The following values of mean nearest-neighbour distance and band gap were obtained from PBE+D4 calculations in VASP 6.6.1 for 6 sheets that contain selenium.

| crystal | form | mean nearest-neighbour distance (Å) | band gap (eV) |
|---|---|---|---|
| Bi2Se3 | parallel, Se over Bi | 2.90 | 0.61 |
| GaAgSeS | single layer | 2.45 | 0.00 |
| Sb2Se3 | 2 layers | 2.83 | 0.27 |
| GaAuSeS | single layer | 2.44 | 0.00 |
| Sb2TeSe2 | 2 layers | 2.87 | 0.43 |
| GaCuSeS | single layer | 2.32 | 0.00 |

On the whole, a larger mean nearest-neighbour distance goes together with a larger band gap in this table. The mean band gap is 0.00 eV for the 3 crystals that contain sulfur and 0.44 eV for the others.